# Worked example: maximum gap near the Fermi level and maximum atomic spin moment of point defects in crystals that contain oxygen

Let us work through a set of 9 point defects in crystals that contain oxygen. Their maximum gap near the Fermi level and maximum atomic spin moment were calculated with the unnamed plane-wave code at the HSE03 level and are listed below. All crystal structures were first relaxed with PBE, and the calculations were then done on those structures.

```
crystal    crystal structure                                      defect  max. gap near the Fermi level (eV)  max. spin moment of an atom (μB)
BiFeO3                   R3c                 O vacancy, cell of 29 atoms                               1.235                              3.93
KBa3Ru2O9           P6_3/mmc   O vacancy (6-fold site), cell of 29 atoms                               0.858                              1.32
YGaIn2O6                  R3  In vacancy (site 1 of 2), cell of 39 atoms                               1.546                              0.63
Mg4Zn3O7                C2/m                   N-doped, cell of 42 atoms                               2.383                              0.46
CuAsH2O4              Pna2_1   H vacancy (site 2 of 2), cell of 31 atoms                               1.214                              0.41
MgSeO4                  Cmcm                  Nb-doped, cell of 36 atoms                               3.734                              0.36
Mg2SnO4                 Imma                  Ga-doped, cell of 28 atoms                               3.519                              0.30
LaYAl2O6                Imm2                  Hg-doped, cell of 40 atoms                               4.011                              0.24
HfGeO4                I4_1/a                  Bi-doped, cell of 24 atoms                               2.702                              0.17
```

Of all the crystals listed, Hg-doped LaYAl2O6 has the largest maximum gap near the Fermi level, 4.011 eV, while the O vacancy in KBa3Ru2O9 has the smallest, 0.858 eV. Now compare maximum atomic spin moment with maximum gap near the Fermi level. On the whole, the crystals with a larger maximum atomic spin moment are the ones whose maximum gap near the Fermi level is smaller. A departure from this is found for the In vacancy in YGaIn2O6 and the H vacancy in CuAsH2O4. Although the maximum atomic spin moment of the In vacancy in YGaIn2O6 is larger (0.63 μB versus 0.41 μB), its maximum gap near the Fermi level is larger (1.546 eV versus 1.214 eV). Splitting the table helps here. The 3 crystals that contain magnesium average 3.212 eV in maximum gap near the Fermi level, while the rest average 1.928 eV.